## Crystals that contain sulfur compared by formation energy, Young's modulus, Poisson's ratio and longitudinal speed of sound

For 7 crystals that contain sulfur we computed the formation energy, Young's modulus, Poisson's ratio and longitudinal speed of sound at the PBEsol level in GPAW 26.7.0. The results are given in the following table.

| crystal | formation energy (eV/atom) | Young's modulus (GPa) | Poisson's ratio | longitudinal speed of sound (km/s) |
|---|---|---|---|---|
| PdPtSe2S2 (P2_1/c) | -0.29 | 52.98 | 0.28 | 3.114 |
| Ag2PbS2 (P-3m1) | -0.22 | 59.18 | 0.36 | 3.627 |
| KIrS2 (P-3m1) | -0.77 | 106.09 | 0.27 | 4.654 |
| CdS (rock salt) | -0.56 | 100.24 | 0.30 | 4.723 |
| Y4As2S3 (P-6m2) | -1.67 | 83.49 | 0.30 | 4.986 |
| AlInS3 (R32) | -0.83 | 96.75 | 0.32 | 5.883 |
| MgTiS3 (R-3) | -1.34 | 89.96 | 0.31 | 6.471 |

The formation energy is highest for Ag2PbS2 (-0.22 eV/atom) and lowest for Y4As2S3 (-1.67 eV/atom). On the whole, the longitudinal speed of sound goes down as the formation energy goes up: where the formation energy is higher, the longitudinal speed of sound is mostly lower. For Ag2PbS2 against PdPtSe2S2 it works the other way: the higher formation energy belongs to Ag2PbS2 (-0.22 eV/atom against -0.29 eV/atom), but the longitudinal speed of sound of Ag2PbS2 is higher (3.627 km/s against 3.114 km/s).